## Calculated maximum zone-centre phonon frequency without LO shift, lattice parameter b and minimum optical phonon frequency of crystals of space group Pm that contain nitrogen

The table below lists the maximum zone-centre phonon frequency without LO shift, lattice parameter b and minimum optical phonon frequency of 8 crystals of space group Pm that contain nitrogen, as calculated with PET-OMat-S+D3(BJ) in UPET 0.3.1.

| crystal | max. phonon at Γ, no LO shift (cm⁻¹) | b (Å) | min. optical phonon at Γ (cm⁻¹) |
|---|---|---|---|
| GeSn2N4 | 812.71 | 3.31 | −157.31 |
| ScAlGa2N4 | 696.94 | 3.24 | 140.07 |
| Ta3B3N8 | 1335.00 | 2.98 | −135.46 |
| V3B3N8 | 1318.48 | 2.77 | −100.04 |
| Sc2Al3B3N8 | 1053.60 | 2.99 | −307.05 |
| YAlGa2N4 | 717.03 | 3.31 | 111.79 |
| AlGa2BN4 | 932.32 | 3.02 | −112.56 |
| B3As3N8 | 1230.00 | 2.80 | −85.84 |

- Averaged over the 5 crystals that contain boron, the lattice parameter b is 2.91 Å. For the remaining crystals the mean is 3.29 Å.
- A higher maximum zone-centre phonon frequency without LO shift is, for the most part, accompanied by a smaller lattice parameter b.
- GeSn2N4 and ScAlGa2N4 form an exception: the higher maximum zone-centre phonon frequency without LO shift belongs to GeSn2N4 (812.71 cm⁻¹, compared with 696.94 cm⁻¹), whereas its lattice parameter b (3.31 Å) is larger than that of ScAlGa2N4 (3.24 Å).

Any negative entry in the table of phonon frequencies should be read as an imaginary frequency. Such a value indicates that the structure, as given, is not stable.